Crystals of space group Fm-3m compared by mean nearest-neighbour distance and density

The table below lists the mean nearest-neighbour distance and density of 20 crystals of space group Fm-3m, as calculated with MACE-MPA-0 in MACE 0.3.16. The column of mean atomic mass is obtained from the formula of each crystal rather than from the calculations.

```
crystal	mean nearest-neighbour distance (Å)	density (g/cm³)	mean atomic mass (u)
ZnPb3	3.348	9.9	171.7
Rb2KScH6	2.321	2.2	26.1
HfTaPb2O6	2.213	10.3	87.0
ZnFe6HgC2	2.078	9.2	62.5
ZrHfSn2O6	2.245	6.9	60.3
Ca2CuOsO6	2.102	5.8	43.0
Sr2OsGeO6	2.101	7.2	53.4
CaPb2TeO6	2.178	7.6	67.8
K2TeBrF6	2.405	2.9	40.0
NaLaHf2O6	2.221	7.4	61.5
TiNb3	2.860	7.5	81.6
FeSn2H6	1.833	5.2	33.3
TaW3	2.779	18.4	183.1
CuW3	2.707	16.7	153.8
K3ScCl6	2.814	1.9	37.5
Mn3Al	2.488	6.7	47.9
AlCu3	2.530	7.2	54.4
Mn3Ge	2.499	8.2	59.4
Ba2ScNbS6	2.670	4.1	60.5
K2TaSbO6	2.176	6.1	47.7
```

The table shows a broad tendency for the mean atomic mass to follow the density: where the density is higher, the mean atomic mass is usually higher too. One departure concerns Sr2OsGeO6 and Ba2ScNbS6. With a density of 7.2 g/cm³, Sr2OsGeO6 exceeds Ba2ScNbS6 (4.1 g/cm³), while its mean atomic mass, at 53.4 u, is lower than that of Ba2ScNbS6, at 60.5 u.

Although the atoms of Ba2ScNbS6 are heavier, it is the less dense of the two, because they occupy more room: 24.555 Å³ per atom against 12.234 Å³ for Sr2OsGeO6. Since density is the mean atomic mass divided by the volume per atom, this accounts for the difference entirely. The density is highest for TaW3, at 18.4 g/cm³, and lowest for K3ScCl6, at 1.9 g/cm³. The mean density is 2.7 g/cm³ among the 3 crystals that contain scandium and 8.4 g/cm³ among those that do not.